## Crystals of space group Imm2 that contain silicon: mean nearest-neighbour distance, maximum zone-centre phonon frequency without LO shift and minimum optical phonon frequency

For 17 crystals of space group Imm2 that contain silicon, PET-OMat-S calculations in UPET 0.3.1 yield the mean nearest-neighbour distance, maximum zone-centre phonon frequency without LO shift and minimum optical phonon frequency shown in the table.

| crystal | mean nearest-neighbour distance (Å) | max. phonon at Γ, no LO shift (cm⁻¹) | min. optical phonon at Γ (cm⁻¹) |
|---|---|---|---|
| CaZrSi2Pb2 | 2.8391 | 351.55 | -31 |
| SiGe2Sn3 | 2.5512 | 353.11 | 56 |
| CoNiRuSi6 | 2.3479 | 362.74 | 116 |
| NiPtRuSi6 | 2.3916 | 376.61 | 85 |
| LiYAlSi2 | 2.6435 | 381.63 | 101 |
| Hf2CoNi2Si4 | 2.4012 | 413.00 | 40 |
| CaZrGa2Si2 | 2.5673 | 415.19 | -28 |
| CoPdRuSi6 | 2.3501 | 418.72 | 89 |
| LaNdAl2Si2 | 2.7111 | 421.80 | 100 |
| CoPtRuSi6 | 2.3493 | 429.65 | 83 |
| Ce2Al2SiGe | 2.6914 | 429.72 | 76 |
| Si5Ge | 2.3732 | 495.76 | 122 |
| Si9C | 2.1864 | 714.07 | 118 |
| HfSi2Ge2C | 2.1927 | 715.86 | 51 |
| Hf2SiPbO8 | 1.9343 | 787.71 | 51 |
| Hf2WSiO8 | 1.9225 | 805.61 | -226 |
| Si2GeSnC2 | 2.0745 | 843.97 | 89 |

CaZrSi2Pb2 tops the table in mean nearest-neighbour distance with 2.8391 Å. Hf2WSiO8 sits at the bottom with 1.9225 Å. Crystals with a higher maximum zone-centre phonon frequency without LO shift mostly have a smaller mean nearest-neighbour distance.

One exception is Ce2Al2SiGe compared with CoNiRuSi6. Its maximum zone-centre phonon frequency without LO shift is higher (429.72 cm⁻¹ against 362.74 cm⁻¹), while its mean nearest-neighbour distance is larger (2.6914 Å against 2.3479 Å). NiPtRuSi6 and LaNdAl2Si2 form another counterexample. LaNdAl2Si2 carries the higher maximum zone-centre phonon frequency without LO shift of the two, 421.80 cm⁻¹ to 376.61 cm⁻¹, yet LaNdAl2Si2 ends up with a larger mean nearest-neighbour distance, 2.7111 Å versus 2.3916 Å. Down the group, the mean nearest-neighbour distance rises at some steps and falls at others: CoNiRuSi6 2.3479 Å, CoPdRuSi6 2.3501 Å, CoPtRuSi6 2.3493 Å. The phonon table reports each imaginary frequency with a minus sign. This signals that the structure, in this form, is not stable.